Calculations with r2SCAN+rVV10 in VASP provided the minimum direct gap and effective hole mass of the 21 crystals that contain cadmium listed here. The geometries were taken from an earlier relaxation with r2SCAN.

| crystal | structure | minimum direct gap (eV) | hole mass (mₑ) |
|---|---|---|---|
| CdCu2SiSeS3 | Cm | 1.22 | 0.53 |
| Zn3Cd3Te5Se | P3m1 | 0.72 | 0.28 |
| CdCu2SiTe3Se | Cm | 0.64 | 0.21 |
| Cd4Te3Se | Pmm2 | 0.93 | 0.21 |
| TiCdN2 | P3m1 | 0.98 | 0.40 |
| ZnCdHgTe3 | Cm | 0.65 | 0.13 |
| ZnCdSe2 | P-4m2 | 1.24 | 0.25 |
| Zn3Cd2SeS4 | R3m | 1.69 | 0.36 |
| InCdBr3 | Pnma | 2.55 | 2.51 |
| Cd4Te3Se | P3m1 | 0.77 | 0.23 |
| CdZnS2 | Ima2 | 1.85 | 0.41 |
| ZnGa4CdSe8 | C2 | 1.89 | 0.37 |
| Mg3Zn3Cd2O8 | Cm | 1.00 | 1.01 |
| ZnCdSeS | P3m1 | 1.24 | 0.38 |
| ZnCd2HgSe4 | P3m1 | 0.50 | 0.17 |
| NaCdSb | P4/nmm | 0.43 | 0.17 |
| Cd3Te2S | Cm | 0.66 | 0.22 |
| ZnIn4CdSe8 | C2 | 1.39 | 0.33 |
| ZnCd2HgS4 | P3m1 | 1.01 | 0.34 |
| Cd5TeSe2S2 | I-4m2 | 0.87 | 0.28 |
| MgCdSiGeO6 | R3 | 4.00 | 1.99 |

The effective hole mass ranges from 0.13 mₑ for ZnCdHgTe3 to 2.51 mₑ for InCdBr3. The minimum direct gap and the effective hole mass tend to rise together: a larger minimum direct gap usually comes with a larger effective hole mass. The tendency fails for Zn3Cd2SeS4 and Mg3Zn3Cd2O8. Although Zn3Cd2SeS4 has the larger minimum direct gap, 1.69 eV against 1.00 eV, its effective hole mass of 0.36 mₑ is smaller than the 1.01 mₑ of Mg3Zn3Cd2O8.